Calculated maximum gap near the Fermi level, change in volume per atom and distance to the site's neighbours of rhenium-doped crystals

This table covers 7 rhenium-doped crystals. For each of them it gives the maximum gap near the Fermi level, change in volume per atom and distance to the site's neighbours. The values come from r2SCAN+D3(BJ) calculations run in the unnamed plane-wave code.

```
crystal    crystal structure                      defect  max. gap near the Fermi level (eV)  change in volume (%)  mean distance to neighbours (Å)
SiO2                P4_2/mnm  Re-doped, cell of 48 atoms                               2.642                   2.7                            1.942
ZrO2                P4_2/nmc  Re-doped, cell of 48 atoms                               2.125                  -1.0                            1.987
Ta2O5                   Cmmm  Re-doped, cell of 28 atoms                               1.128                  -0.6                            1.947
GaP              zinc blende  Re-doped, cell of 32 atoms                               0.947                  -0.2                            2.286
WMo3Se3S5                 Pm  Re-doped, cell of 24 atoms                               0.750                  -0.1                            2.408
SnS2                   Fd-3m  Re-doped, cell of 24 atoms                               0.516                  -1.1                            2.425
InSe                   P-6m2  Re-doped, cell of 32 atoms                               0.338                  -1.5                            2.458
```

The change in volume per atom ranges from -1.5 % for Re-doped InSe to 2.7 % for Re-doped SiO2. Where the change in volume per atom is larger, the distance to the site's neighbours is mostly smaller. An exception appears with Re-doped WMo3Se3S5 and Re-doped ZrO2. With -0.1 %, Re-doped WMo3Se3S5 has the larger change in volume per atom, while Re-doped ZrO2 has -1.0 %. The distance to the site's neighbours of Re-doped WMo3Se3S5, 2.408 Å, is larger than the 1.987 Å of Re-doped ZrO2.